For 13 crystals that contain silicon we have calculated the bulk modulus, elastic constant C44 and band gap with PBE, and the runs were done in GPAW 26.7.0. The results are tabulated below.

```
crystal                bulk modulus (GPa)  C44 (GPa)  band gap (eV)
K2Si2Pb2O7 (P-3)                       40      13.22           3.15
Sc3GaSi (Pm-3m)                        59      22.60           0.00
SiGe (R-3m)                            75      49.18           0.40
Si6GeSn (P-42m)                        75      62.23           0.16
Si3Ge (P-4m2)                          82      70.15           0.38
Si7C (P-43m)                          104      86.69           0.00
NbNiSi (half-Heusler)                 178      76.00           0.00
VCoSi (half-Heusler)                  192     112.49           0.58
W2Si3Ge (P4mm)                        206     184.84           0.00
Fe3Si (Fm-3m)                         214     145.14           0.00
Ta2SiC (P4/mmm)                       216      77.28           0.00
IrSi (P2_13)                          248      87.44           0.00
HfSi5N8 (R-3m)                        259     175.30           1.86
```

The highest elastic constant C44 in the table belongs to W2Si3Ge (184.84 GPa), and the lowest to K2Si2Pb2O7 (13.22 GPa). By and large, the elastic constant C44 rises with the bulk modulus. Crystals whose bulk modulus is higher tend to have an elastic constant C44 that is higher. It does not hold for Ta2SiC against VCoSi: bulk modulus 216 GPa against 192 GPa, but elastic constant C44 77.28 GPa against 112.49 GPa, so the elastic constant C44 of Ta2SiC is lower. Expect the PBE band gaps to fall short of measured values, as they usually do.